# Crystals of three elements: shear modulus, longitudinal speed of sound and Grüneisen parameter

Each of the 11 crystals of three elements in the table was calculated with PET-OMAD-S in UPET 0.3.1, and the rows give the resulting shear modulus, longitudinal speed of sound and Grüneisen parameter.

```
crystal  structure  shear modulus (GPa)  longitudinal speed of sound (km/s)  Grüneisen parameter at 300 K
Cd4Te3S         Cm                13.49                                 3.3                          0.46
In2SbAs       P3m1                19.94                                 3.6                          0.46
Ga2HgS4        I-4                22.18                                 3.7                          0.51
KSnP        P6_3mc                17.40                                 3.8                          0.41
Sr2HN         R-3m                47.10                                 5.1                          1.42
Ga3AsP2       Imm2                42.43                                 5.3                          0.59
Na2HF       P4/mmm                26.86                                 5.6                          1.30
Ta3NbC4      Pm-3m               148.92                                 6.2                          2.06
Ca2NCl        R-3m                40.98                                 6.3                          1.50
CaMg3S4      Pm-3m                48.87                                 7.3                          1.81
B4AsN3       P-43m               206.20                                11.2                          1.27
```

In most pairs of crystals, the one with the higher shear modulus also has the larger Grüneisen parameter. Compare B4AsN3 with Ca2NCl: although B4AsN3 has the higher shear modulus, 206.20 GPa as opposed to 40.98 GPa, its Grüneisen parameter (1.27) is smaller than that of Ca2NCl (1.50). The tendency is broken by Ga3AsP2 and Na2HF as well. Here the higher shear modulus belongs to Ga3AsP2, 42.43 GPa as opposed to 26.86 GPa, whereas the Grüneisen parameter is smaller for Ga3AsP2 (0.59) than for Na2HF (1.30). The largest Grüneisen parameter in this set belongs to Ta3NbC4 (2.06) and the smallest to KSnP (0.41).